Band gaps of crystals that contain sodium

The table lists band gaps for 13 crystals that contain sodium, calculated with B3LYP in VASP. Geometry relaxation was done separately, with PBEsol. The mean atomic mass is not a calculated result. It follows from the formula.

| crystal | structure | band gap (eV) | mean atomic mass (u) |
|---|---|---|---|
| NaScF4 | R-3m | 8.9 | 24 |
| Na3CuO3 | P4_2/mnm | 3.1 | 26 |
| NaMnO2 | P-1 | 4.1 | 27 |
| NaTcO4 | I4_1/a | 4.6 | 31 |
| NaCrS2 | R-3m | 2.8 | 35 |
| NaLi5Sb2 | P3m1 | 1.9 | 38 |
| NaLi2Sb | P6_3mc | 2.1 | 40 |
| Na2LiY3S6 | C2/m | 3.6 | 43 |
| NaCu7O4 | P2/m | 2.6 | 44 |
| Cs2NaInCl6 | Fm-3m | 4.9 | 62 |
| NaBiS2 | I4_1/amd | 1.7 | 74 |
| Na2PdI6 | Fm-3m | 0.0 | 102 |
| NaAg2SbTe4 | I-42m | 1.2 | 109 |

The band gap is largest for NaScF4 at 8.9 eV and smallest for Na2PdI6 at 0.0 eV. The mean atomic mass and the band gap tend to move in opposite directions across the table. The trend breaks for Cs2NaInCl6 and NaCrS2. Although the mean atomic mass of Cs2NaInCl6 is higher, at 62 u against 35 u, its band gap of 4.9 eV is larger than the 2.8 eV of NaCrS2.